### Mean nearest-neighbour distance, surface energy, minimum direct gap and electron affinity of films with (010) faces

For each of 8 films with (010) faces, the mean nearest-neighbour distance, surface energy, minimum direct gap and electron affinity were calculated with LDA in VASP 6.6.1 and entered in the table below.

| crystal | crystal structure | film | mean nearest-neighbour distance (Å) | surface energy (J/m²) | minimum direct gap (eV) | electron affinity (eV) |
|---|---|---|---|---|---|---|
| SrLiSb(010) | Pnma | 7.1 Å | 2.8536 | 0.778 | 1.085 | 2.434 |
| CsPbBr3(010) | Pnma | 4.5 Å | 2.9790 | 0.190 | 3.105 | 3.003 |
| MgZn2S3(010) | Cm | 17.2 Å | 2.2981 | 0.675 | 2.482 | 3.657 |
| Ge2Sb2Se5(010) | Cm | 11.2 Å | 2.5811 | 0.268 | 0.531 | 4.246 |
| Nb2O5(010) | Pmmn | 6.4 Å | 1.8782 | 0.890 | 2.708 | 4.405 |
| HfSnS3(010) | Pnma | 3.7 Å | 2.4004 | 0.525 | 1.950 | 4.467 |
| TiO2(010) | Pbcn | 10.9 Å | 1.8360 | 1.257 | 2.622 | 4.821 |
| Ta2O5(010) | Cmmm | 12.9 Å | 1.9204 | 0.905 | 1.912 | 5.057 |

The mean nearest-neighbour distance ranges from 1.8360 Å for TiO2(010) to 2.9790 Å for CsPbBr3(010). Sorting the table by surface energy shows the mean nearest-neighbour distance decreasing for the most part. A departure from this is found for SrLiSb(010) and HfSnS3(010). Although the surface energy of SrLiSb(010) is higher (0.778 J/m² versus 0.525 J/m²), its mean nearest-neighbour distance is larger (2.8536 Å versus 2.4004 Å).